The band gaps shown here for 17 crystals that contain potassium are calculated values. GPAW was used, with HSE06@PBE as the method. All structures had been relaxed beforehand, with r2SCAN. Unlike the other columns, the mean atomic mass follows directly from the formula.

| crystal | structure | band gap (eV) | mean atomic mass (u) |
|---|---|---|---|
| KNaIn2Te4 | I422 | 1.56 | 100.27 |
| KAgI2 | P-3m1 | 3.31 | 100.19 |
| K2ReBr6 | Fm-3m | 2.45 | 82.65 |
| KHf2BiS6 | P4/mmm | 0.94 | 79.74 |
| K3AuO | Pm-3m | 1.87 | 66.05 |
| Cs2K3LiTeO2 | P-4m2 | 1.98 | 61.07 |
| KAgGeS3 | P2_1 | 3.01 | 52.63 |
| KNaTa2O6 | R3 | 6.39 | 52.00 |
| KAuH2S2 | Pm | 2.14 | 50.37 |
| K2TaNbO6 | P4/mmm | 3.48 | 44.80 |
| KSrZrNbO6 | P4_2/mmc | 4.20 | 40.68 |
| K2Zn6O7 | P4_2/mnm | 2.57 | 38.83 |
| K3SF | Pm-3m | 3.49 | 33.67 |
| CsK3P2O6F2 | Pmn2_1 | 6.22 | 31.87 |
| KClO3 | R3m | 6.70 | 24.51 |
| KCO2 | C2/m | 5.26 | 20.78 |
| KNO3 | R3m | 5.16 | 20.22 |

For KClO3, a band gap of 6.70 eV is calculated, which is the largest in the table. The smallest band gap is that of KHf2BiS6, 0.94 eV. When the crystals are compared by mean atomic mass, those with the higher values are mostly found to have a smaller band gap. An exception is found for KNaTa2O6 and K3SF: the mean atomic mass of KNaTa2O6 is higher (52.00 u against 33.67 u), yet its band gap is larger (6.39 eV against 3.49 eV). A nearly equal mean atomic mass (52.63 u and 52.00 u) does not imply a similar band gap, as is seen for KAgGeS3 and KNaTa2O6, with 3.01 eV and 6.39 eV.